The values in this table are calculated volume per atom and density for 8 crystals that contain cadmium, obtained with LDA as implemented in GPAW 26.7.0. The column of mean atomic mass is derived from the formula alone and involves no calculation.

```
crystal    structure  mean atomic mass (u)  volume per atom (Å³)  density (g/cm³)
HgCdTe2          R3m                142.05                 32.92              7.2
Cd3HgTe3S       Ima2                119.08                 30.36              6.5
CdPb2Te3       P-3m1                151.60                 29.97              8.4
ZnCdTeSe         R3m                 96.09                 26.83              5.9
Ca3Cd2Hg       P-3m1                 90.94                 25.05              6.0
Y2CdHg        P4/mmm                122.70                 23.92              8.5
MgCd            Pmma                 68.36                 19.42              5.8
BeCdO2        Pmn2_1                 38.36                  9.98              6.4
```

The volume per atom and the mean atomic mass tend to rise together: a larger volume per atom usually goes with a higher mean atomic mass. ZnCdTeSe and Y2CdHg go against this tendency. The volume per atom of ZnCdTeSe is larger (26.83 Å³ against 23.92 Å³), yet its mean atomic mass is lower: 96.09 u against 122.70 u. The largest volume per atom in the table belongs to HgCdTe2, at 32.92 Å³, and the smallest to BeCdO2, at 9.98 Å³. Of the crystals, 4 contain tellurium. Their mean volume per atom is 30.02 Å³, compared with 19.59 Å³ for the remainder.